This table lists the maximum zone-centre phonon frequency without LO shift, minimum optical phonon frequency and lattice parameter a of 12 crystals of the CdI2 type, calculated with PET-OMAD-S in UPET. Unlike the other columns, the mean atomic mass is simply worked out from each formula.

```
crystal  max. phonon at Γ, no LO shift (cm⁻¹)  min. optical phonon at Γ (cm⁻¹)  mean atomic mass (u)   a (Å)
Ta2Nb                                     161                             81.8                   152  4.6194
LiAu2                                     421                             18.0                   134  2.8268
WMo2                                      232                            173.2                   125  4.4372
Ta2C                                      671                            117.7                   125  3.0988
PdTe2                                     179                             70.6                   121  4.0915
BaGe2                                     214                            103.0                    94  4.2028
Nb2Mo                                     187                            148.6                    94  4.5227
Ag2F                                      263                             81.4                    78  2.9431
LiAg2                                     373                             59.5                    74  2.8489
LiCu2                                     402                             86.0                    45  2.5401
V2B                                       651                            254.9                    38  2.9215
Sc2C                                      481                            202.0                    34  3.2861
```

Ta2Nb comes out on top for lattice parameter a with 4.6194 Å, while LiCu2 sits at the bottom with 2.5401 Å. There is a general tendency here: the lattice parameter a is mostly smaller where the maximum zone-centre phonon frequency without LO shift is higher. Ta2C doesn't follow this tendency: its maximum zone-centre phonon frequency without LO shift is higher than that of LiCu2 (671 cm⁻¹ against 402 cm⁻¹), yet its lattice parameter a is larger (3.0988 Å against 2.5401 Å).